Using PBEsol in GPAW, we calculated the defect formation energy and density of states near the Fermi level of 10 point defects in crystals that contain zirconium, and the results are collected in the table below.

| crystal | crystal structure | defect | defect formation energy (eV) | DOS within 0.4 eV of the Fermi level (states/eV per atom) |
|---|---|---|---|---|
| ZrP2 | Pnma | Zr interstitial, cell of 25 atoms | 8.1 | 0.35 |
| ZrC | rock salt | Zr vacancy, cell of 31 atoms | 7.6 | 0.27 |
| ZrNbN2 | Pmma | C interstitial, cell of 33 atoms | 4.6 | 0.36 |
| Zr3Hf2N5 | C2/m | Zr vacancy (site 1 of 2), cell of 29 atoms | 2.9 | 0.26 |
| Zr2HfMoB8 | Pmmm | Mo-on-Zr antisite (site 1 of 2), cell of 24 atoms | 2.3 | 0.32 |
| ZrPtSi2 | Pmn2_1 | Pt-on-Zr antisite, cell of 32 atoms | 2.3 | 0.36 |
| Zr2Al | I4/mcm | Al vacancy, −0.8% biaxial strain in the (001) plane, cell of 23 atoms | 1.3 | 1.07 |
| Zr2Fe | I4/mcm | Fe-on-Zr antisite, cell of 24 atoms | 0.8 | 1.12 |
| ZrHfTiN3 | P3m1 | Ti-on-Zr antisite, cell of 24 atoms | 0.3 | 0.36 |
| ZrPtGe2 | Pmn2_1 | Pt-on-Ge antisite (9-fold site), cell of 32 atoms | -0.1 | 0.39 |

The density of states near the Fermi level spans the range from 0.26 states/eV per atom for the Zr vacancy in Zr3Hf2N5 to 1.12 states/eV per atom for the Fe-on-Zr antisite in Zr2Fe. On the whole, crystals with a higher defect formation energy have a lower density of states near the Fermi level, though the rule is not strict. One pair that breaks the pattern is the Zr interstitial in ZrP2 and the Zr vacancy in Zr3Hf2N5. Although the Zr interstitial in ZrP2 has a higher defect formation energy (8.1 eV, compared with 2.9 eV for the Zr vacancy in Zr3Hf2N5), its density of states near the Fermi level is higher (0.35 states/eV per atom, compared with 0.26 states/eV per atom).